### Worked example with point defects in crystals that contain oxygen and their outward shift of the neighbours and maximum shift of a host atom

In this example we computed the outward shift of the neighbours and maximum shift of a host atom of 8 point defects in crystals that contain oxygen. Every calculation used LDA and was run in Quantum ESPRESSO.

```json
[
  {"crystal": "SrTiO3", "crystal structure": "cubic perovskite", "defect": "Sr-on-Ti antisite, cell of 35 atoms", "mean outward shift of neighbours (Å)": 0.2, "max. shift of a host atom (Å)": 0.5},
  {"crystal": "ZrNbO4", "crystal structure": "P-4m2", "defect": "Nb vacancy, cell of 23 atoms", "mean outward shift of neighbours (Å)": 0.3, "max. shift of a host atom (Å)": 0.4},
  {"crystal": "NbAlPb2O6", "crystal structure": "P4/mmm", "defect": "Al vacancy, cell of 39 atoms", "mean outward shift of neighbours (Å)": 0.1, "max. shift of a host atom (Å)": 0.3},
  {"crystal": "VO2", "crystal structure": "P4_2/mnm", "defect": "V vacancy, cell of 23 atoms", "mean outward shift of neighbours (Å)": 0.1, "max. shift of a host atom (Å)": 0.3},
  {"crystal": "Zr3HfO8", "crystal structure": "Pmm2", "defect": "O vacancy (site 1 of 6), cell of 23 atoms", "mean outward shift of neighbours (Å)": -0.1, "max. shift of a host atom (Å)": 0.1},
  {"crystal": "Sr2FeCoO6", "crystal structure": "Fm-3m", "defect": "Sr vacancy, cell of 39 atoms", "mean outward shift of neighbours (Å)": 0.0, "max. shift of a host atom (Å)": 0.1},
  {"crystal": "Na3ClO", "crystal structure": "Pm-3m", "defect": "O vacancy, cell of 34 atoms", "mean outward shift of neighbours (Å)": 0.1, "max. shift of a host atom (Å)": 0.1},
  {"crystal": "RhIr3O8", "crystal structure": "Cmmm", "defect": "Rh-on-Ir antisite (site 1 of 2), cell of 24 atoms", "mean outward shift of neighbours (Å)": 0.0, "max. shift of a host atom (Å)": 0.0}
]
```

The outward shift of the neighbours and the maximum shift of a host atom tended to move together. Crystals whose outward shift of the neighbours was larger mostly had a maximum shift of a host atom that was larger. The trend did not hold for every pair. The Rh-on-Ir antisite in RhIr3O8 had the larger outward shift of the neighbours (0.0 Å against −0.1 Å), yet its maximum shift of a host atom (0.0 Å) was smaller than that of the O vacancy in Zr3HfO8 (0.1 Å).